**Surface energy and mean nearest-neighbour distance across films with (11-20) faces**

The table below lists surface energy and mean nearest-neighbour distance for 7 films with (11-20) faces, all calculated with PET-OMat-S in UPET 0.3.1.

```
crystal         crystal structure    film  surface energy (J/m²)  mean nearest-neighbour distance (Å)
Mo2N(11-20)                  R-3m   7.3 Å                    2.5                                2.039
ZrWC2(11-20)                P-6m2   6.2 Å                    3.0                                2.092
AlInS3(11-20)                 R3c   9.5 Å                    0.3                                2.345
GePb2C(11-20)                 R3m   4.0 Å                    0.4                                2.345
FeMo2(11-20)            CdI2 type  10.9 Å                    2.5                                2.597
GeTe(11-20)                   R3m   4.2 Å                    0.2                                2.803
CsK3Cl4(11-20)               R-3m   9.2 Å                    0.2                                3.125
```

In most cases the crystal with the larger mean nearest-neighbour distance has the lower surface energy. Not every pair follows it. For FeMo2(11-20) the mean nearest-neighbour distance is 2.597 Å and for AlInS3(11-20) it is 2.345 Å, but the surface energy of FeMo2(11-20) (2.5 J/m²) is higher than that of AlInS3(11-20) (0.3 J/m²).